# Table of density, minimum direct gap and effective hole mass for crystals of space group R-3m

The values below were calculated, not measured. They cover density, minimum direct gap and effective hole mass for 7 crystals of space group R-3m and were obtained with PBE in the unnamed code. The mean atomic mass was not calculated but followed from the formula.

| crystal | density (g/cm³) | minimum direct gap (eV) | hole mass (mₑ) | mean atomic mass (u) |
|---|---|---|---|---|
| Si3Ge2 | 3.52 | 0.930 | 0.2 | 45.90 |
| Mg4SnO5 | 4.52 | 1.133 | 1.9 | 29.59 |
| Cs4TaBiCl12 | 3.32 | 1.211 | 3.3 | 74.83 |
| Mg6ZnSe7 | 4.38 | 1.403 | 0.7 | 54.57 |
| GeC | 5.57 | 1.576 | 0.3 | 42.32 |
| Mg6ZnS7 | 2.92 | 2.231 | 1.0 | 31.12 |
| Mg6ZnO7 | 3.95 | 3.338 | 1.7 | 23.09 |

The largest effective hole mass was found for Cs4TaBiCl12, at 3.3 mₑ. The smallest effective hole mass was that of Si3Ge2, at 0.2 mₑ. Across these crystals, the effective hole mass showed no clear dependence on the density. Down the group (Mg6ZnO7 1.7 mₑ, Mg6ZnS7 1.0 mₑ, Mg6ZnSe7 0.7 mₑ), the effective hole mass went down step by step.